**Computed band gaps for crystals of three elements**

For 14 crystals of three elements, we calculated the band gaps with PBE+D3(BJ), using GPAW. The results are collected in the table below. All structures were taken from an earlier relaxation with PBEsol. The mean atomic mass in the table is not a calculated quantity. It follows directly from the chemical formula.

| crystal | band gap (eV) | mean atomic mass (u) |
|---|---|---|
| AuBiSe2 (P3m1) | 0.000 | 141.0 |
| Ca2Sn3Pb3 (P-4m2) | 0.000 | 132.2 |
| Zn2HgSn (F-43m) | 0.000 | 112.5 |
| LiSbTe2 (P-3m1) | 0.591 | 96.0 |
| ZnIn2Se4 (I-4) | 1.029 | 87.3 |
| Al5GaSb6 (P3m1) | 0.714 | 77.9 |
| Ga2TeS2 (I4_1md) | 2.083 | 66.2 |
| KMgSb (P6_3mc) | 0.651 | 61.7 |
| Ag3PS4 (Pmn2_1) | 1.087 | 60.4 |
| CdSiP2 (R3m) | 0.000 | 50.6 |
| MgCdO2 (P4/mmm) | 0.415 | 42.2 |
| MgZnO2 (Pmmm) | 2.138 | 30.4 |
| Mg2ZnO3 (Pmmm) | 2.446 | 27.0 |
| Si3GeO8 (R3m) | 4.756 | 23.7 |

Crystals with a higher mean atomic mass mostly show a smaller band gap, although not every pair need follow this. ZnIn2Se4 and CdSiP2 run against this pattern. ZnIn2Se4 has the higher mean atomic mass (87.3 u vs. 50.6 u), and still its band gap, 1.029 eV, is larger than the 0.000 eV found for CdSiP2.

Another case runs against the tendency as well. Although the mean atomic mass of Ga2TeS2 (66.2 u) is higher than that of MgCdO2 (42.2 u), the band gap of Ga2TeS2 is larger than that of MgCdO2, with 2.083 eV against 0.415 eV. The mean band gap is 2.439 eV among the 4 entries that contain oxygen and 0.616 eV among those that do not.